For 6 crystals of four elements, the Young's modulus, transverse speed of sound and volume per atom were calculated with PBEsol in VASP and are given in the table.

```
crystal              Young's modulus (GPa)  transverse speed of sound (km/s)  volume per atom (Å³)
KNaTa2O6 (Amm2)                     298.57                             4.148                  12.5
Y2HfTiO7 (Imma)                     260.55                             3.994                  12.1
ScNbPb2O6 (Amm2)                    128.23                             2.503                  13.7
Li4Zn4Sb3P (P-43m)                   82.33                             2.614                  19.4
Sr2Sb2S3O2 (C2/m)                    67.54                             2.369                  21.3
Mg4Ag4SbAs3 (P-43m)                  44.15                             1.636                  20.5
```

Of all entries, KNaTa2O6 has the highest Young's modulus (298.57 GPa) and Mg4Ag4SbAs3 the lowest Young's modulus (44.15 GPa). Crystals with a higher Young's modulus tend to have a higher transverse speed of sound.

ScNbPb2O6 has a higher Young's modulus than Li4Zn4Sb3P, 128.23 GPa against 82.33 GPa. Its transverse speed of sound is nevertheless lower, 2.503 km/s against 2.614 km/s. Crystals that contain antimony, 3 in number, have a mean Young's modulus of 64.67 GPa, while the rest average 229.12 GPa. The calculations say nothing about whether each crystal can actually be made. Several of them are hypothetical.